The table gives the change in volume per atom, maximum atomic spin moment and density of states near the Fermi level calculated for 7 iridium-doped crystals that contain cobalt. The calculations were performed with the unnamed plane-wave code at the r2SCAN level.

```
crystal  crystal structure                      defect  change in volume (%)  max. spin moment of an atom (μB)  DOS within 0.4 eV of the Fermi level (states/eV per atom)
GaFeCo2            Heusler  Ir-doped, cell of 32 atoms                  1.60                               3.0                                                        0.4
NbAlCo2            Heusler  Ir-doped, cell of 32 atoms                  1.35                               1.3                                                        0.2
AlFeCo2            Heusler  Ir-doped, cell of 32 atoms                  1.58                               3.0                                                        0.3
FeCo2Si            Heusler  Ir-doped, cell of 32 atoms                  1.68                               3.2                                                        0.4
TaAlCo2            Heusler  Ir-doped, cell of 32 atoms                  1.35                               1.3                                                        0.2
Co                     hcp  Ir-doped, cell of 36 atoms                  1.43                               1.8                                                        0.8
TaCo2          cubic Laves  Ir-doped, cell of 24 atoms                  1.72                               1.6                                                        1.0
```

The 3 crystals that contain aluminium have a mean density of states near the Fermi level of 0.2 states/eV per atom, compared with 0.7 states/eV per atom for the others. A tendency for the density of states near the Fermi level to be higher in crystals whose change in volume per atom is larger can be seen in the table. An exception is found for Ir-doped GaFeCo2 and Ir-doped Co. The change in volume per atom of Ir-doped GaFeCo2 is larger (1.60 % against 1.43 %), yet its density of states near the Fermi level is lower (0.4 states/eV per atom against 0.8 states/eV per atom).